The following table gives calculated values of density of states near the Fermi level, distance to the site's neighbours and change in volume per atom for 11 point defects in crystals that contain tungsten. The calculations were carried out in the unnamed plane-wave code at the LDA level.

| crystal | crystal structure | defect | DOS within 0.4 eV of the Fermi level (states/eV per atom) | mean distance to neighbours (Å) | change in volume (%) |
|---|---|---|---|---|---|
| TiWC2 | R-3m | B-doped, cell of 52 atoms | 0.33 | 2.172 | 0.3 |
| Nb2VWO8 | P2/m | F-doped, cell of 24 atoms | 0.51 | 2.167 | 0.1 |
| WMoN2 | P3m1 | 6.25% O | 0.41 | 2.193 | 0.3 |
| Ta2W2CN3 | Cmm2 | Hf-doped, cell of 32 atoms | 0.13 | 2.226 | 0.8 |
| WMo2C3 | P-6m2 | V-doped, cell of 24 atoms | 0.26 | 2.149 | -1.1 |
| WSiC2 | P6_3mc | 5.56% Bi | 0.38 | 2.250 | 1.5 |
| Ti5WC6 | C2/m | B-doped, cell of 36 atoms | 0.27 | 2.172 | 0.5 |
| WB | I4_1/amd | 5% Ta | 0.30 | 2.346 | 0.3 |
| TiTaW2Mo4 | R-3m | Hf-doped, cell of 32 atoms | 0.59 | 2.740 | 0.8 |
| WMo3N4 | P3m1 | 12.5% O | 0.45 | 2.330 | 1.3 |
| WSiGe | Cmmm | 25% Sn | 0.20 | 2.712 | 4.0 |

Crystals with a larger distance to the site's neighbours tend to have a larger change in volume per atom as well, although the trend is not strict. Not all crystals follow the trend, as WB with 5% Ta and Hf-doped Ta2W2CN3 show. The distance to the site's neighbours is larger for WB with 5% Ta (2.346 Å versus 2.226 Å), but the change in volume per atom of WB with 5% Ta, 0.3 %, is smaller than that of Hf-doped Ta2W2CN3, 0.8 %. At the upper end of the change in volume per atom values stands WSiGe with 25% Sn with 4.0 %, and at the lower end stands V-doped WMo2C3 with -1.1 %.